The net spin moments per atom of 10 crystals of space group P4/mmm were calculated with PBE in Quantum ESPRESSO 7.5 and are gathered in the table that follows. The mean atomic mass in the table is not a calculated result but follows directly from the chemical formula.

| crystal | net moment per atom (μB) | mean atomic mass (u) |
|---|---|---|
| MnPtO2 | 0.0 | 70.5 |
| VNi2RuSi8 | 0.1 | 41.2 |
| LiAl3Ni12 | 0.2 | 49.5 |
| La3MnAl2O9 | 0.3 | 44.6 |
| Sr3ZnFe2O6 | 0.5 | 44.7 |
| Sr3Fe2NiO6 | 0.6 | 44.1 |
| FeAuPd6 | 0.6 | 111.4 |
| BaFe2SnO6 | 0.7 | 46.4 |
| CaFeO2 | 0.8 | 32.0 |
| Fe3Co2Pd | 2.1 | 65.3 |

The net spin moment per atom ranges from 0.0 μB for MnPtO2 to 2.1 μB for Fe3Co2Pd. No consistent pattern links the mean atomic mass to the net spin moment per atom among these crystals. Separating out the 6 crystals that contain iron gives a mean net spin moment per atom of 0.9 μB for that group and 0.1 μB for the remainder.